### Minimum direct gaps for crystals that contain selenium

Using HSE06@PBE as implemented in GPAW 26.7.0, the minimum direct gaps were calculated for 11 crystals that contain selenium. The results are shown below. Before these calculations, the structures were relaxed with a different method, LDA. Keep in mind that the mean atomic mass needs no calculation of this kind, since the formula alone fixes it.

| crystal | structure | mean atomic mass (u) | minimum direct gap (eV) |
|---|---|---|---|
| Pb3TeSeS | P3m1 | 143 | 0.62 |
| CdPbSe2 | P3m1 | 119 | 2.24 |
| Cd4Te3Se | P-43m | 114 | 1.42 |
| MgHgSe2 | P3m1 | 96 | 1.17 |
| MgCdSe2 | P3m1 | 74 | 2.34 |
| Al2GaInSe6 | Cm | 71 | 2.20 |
| MgZn2Se3 | Imm2 | 65 | 2.85 |
| MgZnSe2 | P3m1 | 62 | 2.77 |
| Zn3SeS2 | Cc | 57 | 3.21 |
| K5SeCl3 | P-62m | 42 | 1.67 |
| K2CdSe2O6 | R-3m | 40 | 5.65 |

The minimum direct gap ranges from 0.62 eV for Pb3TeSeS up to 5.65 eV for K2CdSe2O6. If we order the crystals by mean atomic mass, the minimum direct gap mostly falls along the list. A case that runs against it is MgCdSe2, whose mean atomic mass of 74 u exceeds the 42 u of K5SeCl3, while its minimum direct gap of 2.34 eV is larger than the value for K5SeCl3, 1.67 eV. Likewise, CdPbSe2 and MgHgSe2 do not follow the tendency. For CdPbSe2 we find a mean atomic mass of 119 u and a minimum direct gap of 2.24 eV, for MgHgSe2 a mean atomic mass of 96 u and a minimum direct gap of 1.17 eV. So CdPbSe2 has the higher mean atomic mass, while its minimum direct gap is larger.